Density of states near the Fermi level and Fermi velocity in crystals of two elements

With r2SCAN in GPAW, we calculate the density of states near the Fermi level and Fermi velocity of 8 crystals of two elements and list them below. Before these calculations, we relax the crystal structures with PBEsol. The formula fixes the mean atomic mass, so no calculation enters it.

\begin{tabular}{lrrrr}
\hline
crystal & structure & DOS within 0.2 eV of the Fermi level (states/eV per atom) & mean atomic mass (u) & mean Fermi velocity (×10⁵ m/s) \\
\hline
ScP2 & P6/mmm & 0.439 & 35.63 & 8.87 \\
Co3Ag & P-6m2 & 0.792 & 71.17 & 3.26 \\
PtBi2 & CdI2 type & 0.588 & 204.35 & 9.07 \\
NaSb & P4/mmm & 0.282 & 72.38 & 12.26 \\
WP & rock salt & 0.986 & 107.41 & 5.54 \\
ScC2 & P6/mmm & 0.316 & 22.99 & 6.91 \\
Al3Mo & I4/mmm & 0.674 & 44.22 & 3.58 \\
SnP & rock salt & 0.304 & 74.84 & 14.34 \\
\hline
\end{tabular}

Crystals with a higher density of states near the Fermi level mostly have a lower Fermi velocity. Compare PtBi2 and ScC2. The density of states near the Fermi level of PtBi2 is higher, 0.588 states/eV per atom against 0.316 states/eV per atom, but its Fermi velocity is higher: 9.07 ×10⁵ m/s against 6.91 ×10⁵ m/s.